# Crystals that contain aluminium: computed minimum direct gap and mean nearest-neighbour distance

We look at 7 crystals that contain aluminium in this table. The minimum direct gap and mean nearest-neighbour distance were calculated with AM05, using VASP.

```
crystal            minimum direct gap (eV)  mean nearest-neighbour distance (Å)
LiAlTe2 (R3m)                          0.4                                2.590
Al2SbP (R3m)                           0.4                                2.452
Sc3AlN4 (Pmmm)                         0.2                                2.156
Y2Sc3AlN6 (Cm)                         0.4                                2.154
ScAl2InN4 (P2/m)                       1.9                                2.107
LaLuAl2O6 (I-42m)                      3.9                                1.983
NbAlO4 (P-4m2)                         2.2                                1.899
```

The minimum direct gap and the mean nearest-neighbour distance mostly move in opposite directions here. Where the minimum direct gap is larger, the mean nearest-neighbour distance is usually smaller. Compare LiAlTe2 with Sc3AlN4. The minimum direct gap is 0.4 eV for LiAlTe2 and 0.2 eV for Sc3AlN4. By the tendency, you would expect the opposite of what we find: the mean nearest-neighbour distance of LiAlTe2 is larger, 2.590 Å against 2.156 Å. LaLuAl2O6 has the largest minimum direct gap in the table, at 3.9 eV. Sc3AlN4 has the smallest minimum direct gap, at 0.2 eV.

These results say nothing about whether each crystal can be made. Some of them exist only on paper.